**Calculated gap between filled and empty levels, maximum shift of a host atom and defect formation energy for a set of point defects in crystals that contain tellurium**

For 6 point defects in crystals that contain tellurium, the gap between filled and empty levels, maximum shift of a host atom and defect formation energy given below were computed with the unnamed code at the r2SCAN level.

| crystal | crystal structure | defect | gap between filled and empty levels (eV) | max. shift of a host atom (Å) | defect formation energy (eV) |
|---|---|---|---|---|---|
| SnPb4TeSe4 | Cm | Sn-on-Se antisite (site 2 of 4), cell of 30 atoms | 0.000 | 0.091 | 3.0 |
| Sn4TeS7 | – | Sn vacancy (next to 6 S), sheet, cell of 35 atoms | 1.033 | 0.842 | 4.1 |
| Ge3SnTe3Se | Pm | Se-on-Te antisite (site 1 of 3), cell of 32 atoms | 0.466 | 0.150 | -0.2 |
| ZnBeTeSe | Pmm2 | Te interstitial, cell of 33 atoms | 1.860 | 1.432 | 2.9 |
| Pb2TeSe | C2/m | Se vacancy (site 1 of 2), cell of 35 atoms | 0.187 | 0.306 | 2.6 |
| Pb2TeO5 | C2/m | Te-on-Pb antisite (site 2 of 2), cell of 32 atoms | 1.939 | 1.149 | 0.3 |

The largest gap between filled and empty levels in the table, 1.939 eV, belongs to the Te-on-Pb antisite in Pb2TeO5, and the smallest, 0.000 eV, to the Sn-on-Se antisite in SnPb4TeSe4. Crystals with a larger maximum shift of a host atom tend to have a larger gap between filled and empty levels. A counterexample is given by the Te interstitial in ZnBeTeSe and the Te-on-Pb antisite in Pb2TeO5. With a maximum shift of a host atom of 1.432 Å, the Te interstitial in ZnBeTeSe exceeds the Te-on-Pb antisite in Pb2TeO5 (1.149 Å) in this respect, but its gap between filled and empty levels, 1.860 eV, is smaller than the 1.939 eV found for the Te-on-Pb antisite in Pb2TeO5. Separating the 3 crystals that contain tin from the rest gives mean gap between filled and empty levels values of 0.500 eV and 1.329 eV, respectively. All defects are neutral, and their energies refer to the exchange of atoms with the pure elements.